## Calculated formation energy, density and mean nearest-neighbour distance for crystals that contain oxygen

For 16 crystals that contain oxygen, formation energy, density and mean nearest-neighbour distance were computed with r2SCAN-L, using VASP 6.6.1, and are collected below.

```json
[
  {"crystal": "MgCu3O4", "structure": "Pm-3m", "formation energy (eV/atom)": -1.19, "density (g/cm³)": 6.21, "mean nearest-neighbour distance (Å)": 2.104},
  {"crystal": "SnO2", "structure": "P6_322", "formation energy (eV/atom)": -1.34, "density (g/cm³)": 3.51, "mean nearest-neighbour distance (Å)": 1.937},
  {"crystal": "ZnCdO2", "structure": "P-4m2", "formation energy (eV/atom)": -1.35, "density (g/cm³)": 6.17, "mean nearest-neighbour distance (Å)": 2.047},
  {"crystal": "SrAgO2", "structure": "P4/mmm", "formation energy (eV/atom)": -1.66, "density (g/cm³)": 6.30, "mean nearest-neighbour distance (Å)": 2.256},
  {"crystal": "ZnGeO3", "structure": "R-3", "formation energy (eV/atom)": -1.68, "density (g/cm³)": 6.15, "mean nearest-neighbour distance (Å)": 1.907},
  {"crystal": "LiAlC2O6", "structure": "R-3", "formation energy (eV/atom)": -2.03, "density (g/cm³)": 2.96, "mean nearest-neighbour distance (Å)": 1.441},
  {"crystal": "SrLiO2", "structure": "P4/mmm", "formation energy (eV/atom)": -2.04, "density (g/cm³)": 3.98, "mean nearest-neighbour distance (Å)": 2.120},
  {"crystal": "SnSiO4", "structure": "P6_3", "formation energy (eV/atom)": -2.08, "density (g/cm³)": 3.08, "mean nearest-neighbour distance (Å)": 1.668},
  {"crystal": "ZnBeO2", "structure": "I-42d", "formation energy (eV/atom)": -2.18, "density (g/cm³)": 4.87, "mean nearest-neighbour distance (Å)": 1.742},
  {"crystal": "CaZnO2", "structure": "P-4m2", "formation energy (eV/atom)": -2.22, "density (g/cm³)": 4.35, "mean nearest-neighbour distance (Å)": 2.076},
  {"crystal": "ZnSiO3", "structure": "R-3", "formation energy (eV/atom)": -2.24, "density (g/cm³)": 5.17, "mean nearest-neighbour distance (Å)": 1.817},
  {"crystal": "Si3SnO8", "structure": "P3", "formation energy (eV/atom)": -2.45, "density (g/cm³)": 2.65, "mean nearest-neighbour distance (Å)": 1.637},
  {"crystal": "Li3PO4", "structure": "I-42m", "formation energy (eV/atom)": -2.48, "density (g/cm³)": 2.54, "mean nearest-neighbour distance (Å)": 1.699},
  {"crystal": "Lu2CuO4", "structure": "I4/mmm", "formation energy (eV/atom)": -2.83, "density (g/cm³)": 9.55, "mean nearest-neighbour distance (Å)": 2.081},
  {"crystal": "SiO2", "structure": "P6_322", "formation energy (eV/atom)": -2.84, "density (g/cm³)": 2.14, "mean nearest-neighbour distance (Å)": 1.607},
  {"crystal": "La2CuO4", "structure": "I4/mmm", "formation energy (eV/atom)": -2.85, "density (g/cm³)": 6.69, "mean nearest-neighbour distance (Å)": 2.213}
]
```

Set side by side, density and mean nearest-neighbour distance mostly move in the same direction, a higher density going with a larger mean nearest-neighbour distance. An exception is ZnCdO2 against SrLiO2. Its density is higher (6.17 g/cm³ against 3.98 g/cm³), yet its mean nearest-neighbour distance is smaller (2.047 Å against 2.120 Å). At the top of the range sits Lu2CuO4, with a density of 9.55 g/cm³. SiO2 is at the bottom with 2.14 g/cm³.